## Results for sulfur vacancies in crystals that contain sulfur: defect formation energy and maximum shift of a host atom

The following values are calculated, not measured: defect formation energy and maximum shift of a host atom for 8 sulfur vacancies in crystals that contain sulfur, obtained with MACE-MPA-0+D3(BJ) in MACE 0.3.16.

```
crystal	crystal structure	defect	defect formation energy (eV)	max. shift of a host atom (Å)
WTeS	P-6m2	S vacancy, −1.2% biaxial strain in the (0001) plane, cell of 23 atoms	3.666	0.090
ZrSO	P4/nmm	S vacancy, cell of 23 atoms	3.245	0.122
Mo2Se3S	P-3m1	S vacancy, cell of 35 atoms	3.173	0.104
Mo4TeSeS6	P3m1	S vacancy (site 2 of 6), cell of 35 atoms	3.112	0.192
GaInSeS	R3m	S vacancy, cell of 27 atoms	3.000	0.252
In4Se3S	P3m1	S vacancy, cell of 31 atoms	2.740	0.171
MnCd4S5	R3m	S vacancy (site 1 of 5), cell of 29 atoms	2.730	0.738
Ti2Sn3Se4S6	P3m1	S vacancy (site 2 of 6), cell of 44 atoms	2.239	0.389
```

The maximum shift of a host atom ranges from 0.090 Å for the S vacancy in WTeS to 0.738 Å for the S vacancy in MnCd4S5. As a rule, though not without exceptions, a higher defect formation energy goes together with a smaller maximum shift of a host atom in this table. An exception is the S vacancy in ZrSO: its defect formation energy (3.245 eV) is higher than that of the S vacancy in Mo2Se3S (3.173 eV), yet its maximum shift of a host atom (0.122 Å) is larger than that of the S vacancy in Mo2Se3S (0.104 Å). The defect energies are for neutral defects, with atoms exchanged against the pure elements.